# Table: formation energy, volume per atom and density of crystals of three elements

Below are 7 crystals of three elements. Their formation energy, volume per atom and density come from calculations with MACE-MPA-0, run in MACE. The mean atomic mass follows from the formula alone. No calculation of the crystal is needed for it.

```json
[
  {"crystal": "Ag3Pd3Sb2", "structure": "I-4m2", "formation energy (eV/atom)": -0.20, "mean atomic mass (u)": 110.80, "volume per atom (Å³)": 18.14, "density (g/cm³)": 10.142},
  {"crystal": "HgSnN2", "structure": "R3m", "formation energy (eV/atom)": 0.69, "mean atomic mass (u)": 86.83, "volume per atom (Å³)": 17.00, "density (g/cm³)": 8.483},
  {"crystal": "ZrV2Si2", "structure": "I4/mmm", "formation energy (eV/atom)": -0.61, "mean atomic mass (u)": 49.86, "volume per atom (Å³)": 15.23, "density (g/cm³)": 5.436},
  {"crystal": "TiNiSi", "structure": "Pnma", "formation energy (eV/atom)": -0.85, "mean atomic mass (u)": 44.88, "volume per atom (Å³)": 13.27, "density (g/cm³)": 5.616},
  {"crystal": "TiAlCo6", "structure": "P4/mmm", "formation energy (eV/atom)": -0.24, "mean atomic mass (u)": 53.56, "volume per atom (Å³)": 11.58, "density (g/cm³)": 7.677},
  {"crystal": "Ga3Ni9C", "structure": "P4/mmm", "formation energy (eV/atom)": -0.23, "mean atomic mass (u)": 57.65, "volume per atom (Å³)": 11.23, "density (g/cm³)": 8.526},
  {"crystal": "Zn3GeO4", "structure": "P4/mmm", "formation energy (eV/atom)": -1.20, "mean atomic mass (u)": 41.60, "volume per atom (Å³)": 11.20, "density (g/cm³)": 6.169}
]
```

HgSnN2 has the highest formation energy in the table, 0.69 eV/atom. At the other end, Zn3GeO4 has the lowest formation energy, -1.20 eV/atom. On the whole, a higher formation energy goes with a higher mean atomic mass in this table. A few crystals may not follow this. The tendency does not hold everywhere. Take HgSnN2 and Ag3Pd3Sb2. The formation energy of HgSnN2 is 0.69 eV/atom and that of Ag3Pd3Sb2 is -0.20 eV/atom, so HgSnN2 has the higher formation energy. Even so, the mean atomic mass of HgSnN2 is lower than that of Ag3Pd3Sb2, 86.83 u compared with 110.80 u.